Crystals that contain oxygen compared by shear modulus, minimum optical phonon frequency, Poisson's ratio and transverse speed of sound

The table lists shear modulus, minimum optical phonon frequency, Poisson's ratio and transverse speed of sound for 11 crystals that contain oxygen, all computed with MACE-MPA-0 in MACE 0.3.16.

| crystal | structure | shear modulus (GPa) | min. optical phonon at Γ (cm⁻¹) | Poisson's ratio | transverse speed of sound (km/s) |
|---|---|---|---|---|---|
| ZrHf2NbO8 | C222 | 43.1 | 83.15 | 0.37 | 2.571 |
| MgIn2GeO6 | P-6m2 | 47.8 | 65.11 | 0.35 | 2.897 |
| HgPt3O6 | Cmmm | 60.5 | 71.07 | 0.35 | 2.266 |
| YScIn2O6 | P-3m1 | 54.9 | -108.36 | 0.34 | 3.173 |
| LaNO4 | I4_1/amd | 21.1 | 105.65 | 0.39 | 2.113 |
| Al2GaInO6 | P-3m1 | 89.2 | 93.75 | 0.29 | 4.114 |
| NaLaO2 | I4_1/amd | 40.3 | 85.05 | 0.30 | 2.881 |
| CdCuO2 | R3m | 17.9 | 50.35 | 0.42 | 1.720 |
| CdCu3SiSnO8 | R3m | 29.7 | 68.31 | 0.39 | 2.255 |
| MgSc2Al2CdO8 | Pm | 54.6 | 80.92 | 0.34 | 3.617 |
| WTeO6 | P4/mmm | 111.1 | 34.32 | 0.23 | 4.319 |

The highest Poisson's ratio belongs to CdCuO2 (0.42) and the lowest to WTeO6 (0.23). A higher Poisson's ratio usually goes with a lower transverse speed of sound. An exception: YScIn2O6 has a higher Poisson's ratio than NaLaO2 (0.34, 0.30), and still its transverse speed of sound is higher (3.173 km/s, 2.881 km/s). Averaged over the 3 crystals that contain cadmium, the Poisson's ratio is 0.38, against 0.33 for the rest. A negative frequency in this table stands for an imaginary one, so the structure is not stable in this form.